**Computed maximum gap near the Fermi level, substitution energy and distance to the site's neighbours of germanium-doped crystals**

The table lists the maximum gap near the Fermi level, substitution energy and distance to the site's neighbours of 10 germanium-doped crystals, calculated with PBE in VASP.

```
crystal	crystal structure	defect	max. gap near the Fermi level (eV)	substitution energy (eV)	mean distance to neighbours (Å)
ScAlN2	R-3m	Ge-doped, cell of 28 atoms	0.9	3.8	2.0834
AlInCdO4	R3m	Ge-doped, cell of 28 atoms	0.7	3.8	1.9052
Na3BN2	P2_1/c	Ge-doped, cell of 24 atoms	0.6	3.7	1.7718
SiO2	I-4	Ge-doped, cell of 36 atoms	5.2	3.7	1.7491
ZrHfSi2O8	I-4	Ge-doped, cell of 24 atoms	4.2	3.2	1.7775
B6As	R-3m	Ge-doped, cell of 28 atoms	1.8	3.0	2.1155
Al2AsP	R3m	Ge-doped, +1.2% biaxial strain in the (0001) plane, cell of 28 atoms	1.2	2.0	2.4711
AlGa3P4	Amm2	Ge-doped, cell of 32 atoms	1.0	1.6	2.4519
GaP	I-4m2	Ge-doped, +2.4% biaxial strain in the (001) plane, cell of 32 atoms	1.0	1.5	2.4469
LuAl2BiO6	R3	Ge-doped, cell of 40 atoms	1.9	1.0	2.1920
```

In most pairs of crystals, the one whose substitution energy is higher has the smaller distance to the site's neighbours. Ge-doped Al2AsP has a higher substitution energy than Ge-doped LuAl2BiO6 (2.0 eV against 1.0 eV), yet its distance to the site's neighbours is larger, at 2.4711 Å against 2.1920 Å. Of all entries, the largest distance to the site's neighbours belongs to Ge-doped Al2AsP (2.4711 Å) and the smallest distance to the site's neighbours to Ge-doped SiO2 (1.7491 Å). A mean distance to the site's neighbours of 2.4566 Å applies to the 3 crystals that contain phosphorus, while the rest average 1.9421 Å. The defects are neutral, and their energies refer to atoms exchanged with the pure elements.